Crystals of four elements and their calculated effective electron mass and minimum direct gap

For 9 crystals of four elements, the effective electron mass and minimum direct gap were computed at the PBE+D3 level with CP2K 2026.2. The results are collected in the table. The crystal structures were relaxed beforehand with PBE+D3(BJ). Unlike the other values, the mean atomic mass follows from the chemical formula. Such calculations give no indication of whether every one of these crystals can be made, and some of them exist only on paper.

| crystal | mean atomic mass (u) | electron mass (mₑ) | minimum direct gap (eV) |
|---|---|---|---|
| Al2SbAsO8 (P222) | 32 | 0.50 | 2.637 |
| ZnHgH3F (Amm2) | 48 | 0.35 | 1.913 |
| Ga5In3TeSe7 (Cm) | 86 | 0.09 | 0.443 |
| Sb4S4I3Br (Pm) | 90 | 0.34 | 1.458 |
| Ga8Te3Se3S2 (Cm) | 78 | 0.13 | 0.595 |
| CdHgH3F (Amm2) | 56 | 0.32 | 2.058 |
| CdBiClO2 (P2_1/m) | 78 | 0.66 | 3.026 |
| LiInNF (R3m) | 39 | 0.22 | 0.938 |
| GaB5PN5 (Amm2) | 19 | 0.48 | 1.299 |

Of all entries, the effective electron mass is largest for CdBiClO2 (0.66 mₑ) and smallest for Ga5In3TeSe7 (0.09 mₑ). The effective electron mass is mostly larger where the minimum direct gap is larger. An exception is formed by CdHgH3F and GaB5PN5: the minimum direct gap of CdHgH3F (2.058 eV) is larger than that of GaB5PN5 (1.299 eV), yet its effective electron mass (0.32 mₑ) is smaller than that of GaB5PN5 (0.48 mₑ).